For 12 crystals that contain gallium I calculated the minimum optical phonon frequency, Young's modulus, bulk modulus and elastic constant C33 with PET-OMAD-S in UPET 0.3.1. The results are in the table that follows.

```
crystal	structure	min. optical phonon at Γ (cm⁻¹)	Young's modulus (GPa)	bulk modulus (GPa)	C33 (GPa)
GaB2PN2	P3m1	165	282.05	202.92	507.03
TaGaC2	P6_3mc	55	159.36	165.11	252.29
MgGa2GeN4	I-4	195	233.94	167.47	249.26
ScGaO3	R3c	167	202.00	184.83	247.30
GaCu2BS4	I-4	85	118.84	99.38	140.48
GaAlP2	I-42d	106	111.15	80.59	119.88
Ga2SbP	P-4m2	73	86.40	61.11	91.72
AlGa2In2Sb5	R3m	27	58.71	43.37	87.01
Ga3Bi2Sb	P3m1	24	50.09	42.67	79.17
Ga4Bi2SbP	I-42m	48	63.35	49.51	70.79
Mg6GaSb	P-6m2	87	37.15	40.67	65.29
GaAgSiSe4	I-4	49	45.11	35.45	53.45
```

No crystal in the table exceeds GaB2PN2 in elastic constant C33 (507.03 GPa), and none falls below GaAgSiSe4 (53.45 GPa). I see a tendency for the bulk modulus to follow the elastic constant C33: where the elastic constant C33 is higher, the bulk modulus is mostly higher too. An example against the trend: TaGaC2 has a higher elastic constant C33 than ScGaO3, 252.29 GPa compared with 247.30 GPa, and still a lower bulk modulus, 165.11 GPa compared with 184.83 GPa. The 5 crystals that contain antimony have a mean elastic constant C33 of 78.80 GPa. For the others the mean is 224.24 GPa.

Some of these crystals exist only on paper, and calculations like these do not show which of them can be made.